What you see in the table are the surface energy, density of states near the Fermi level and work function of 6 films with (100) faces, calculated with PBEsol using GPAW 26.7.0.

```
crystal        crystal structure    film  surface energy (J/m²)  DOS within 0.2 eV of the Fermi level (states/eV per atom)  work function (eV)
AlCoAg(100)                 I4mm   8.7 Å                  1.928                                                      0.917                 4.2
TiAl2(100)                  Cmmm   3.9 Å                  1.903                                                      0.789                 4.2
TaNbC2(100)                 C2/m  11.1 Å                  1.778                                                      0.295                 3.7
LuC2(100)                 I4/mmm   7.0 Å                  1.465                                                      0.265                 3.6
BaAl4(100)                I4/mmm   9.0 Å                  0.902                                                      0.485                 3.5
BaCu2As2(100)             I4/mmm   4.2 Å                  0.814                                                      0.480                 3.2
```

If you sort by work function, the surface energy tends to climb along with it. It is a tendency, not a strict rule. If you scan the surface energy column, the top value belongs to AlCoAg(100) with 1.928 J/m² and the bottom value to BaCu2As2(100) with 0.814 J/m².